## Calculated density, volume per atom and formation energy of crystals of space group Cmmm that contain sulfur

The table below lists the density, volume per atom and formation energy of 16 crystals of space group Cmmm that contain sulfur, as calculated with PBE in SIESTA.

```
crystal,density (g/cm³),volume per atom (Å³),formation energy (eV/atom)
Pb4Te3S,8.1,31.8,-0.2796
W3S8,5.8,20.9,-0.2102
In4Te3S,5.6,32.6,-0.3539
HfMoS4,5.3,20.9,-0.9451
Ga4Te3S,5.2,28.0,-0.3108
GePbS4,4.6,24.7,0.0741
NbMoS4,4.5,19.7,-0.7663
ZrMoS4,4.1,21.2,-0.9558
VSO,4.1,13.4,-1.6324
SrLi2TaNbS7,4.0,20.6,-1.2163
TiMoS4,3.9,19.3,-0.8874
ZrSnS4,3.9,24.1,-0.8590
W2MoS9,3.7,28.1,-0.1076
TiNbS4,3.7,20.2,-1.2007
ZrTi3S8,3.3,20.7,-1.3932
TaVS5,2.9,32.0,-0.4639
```

As a rule, though not without exceptions, the crystals with the larger volume per atom are also those with the higher formation energy. One exception is In4Te3S, compared with GePbS4. Although the volume per atom of In4Te3S is larger (32.6 Å³ against 24.7 Å³), its formation energy (−0.3539 eV/atom) is lower than that of GePbS4 (0.0741 eV/atom). Averaged over the 3 crystals that contain tellurium, the volume per atom is 30.8 Å³. For the others, the average is 22.0 Å³.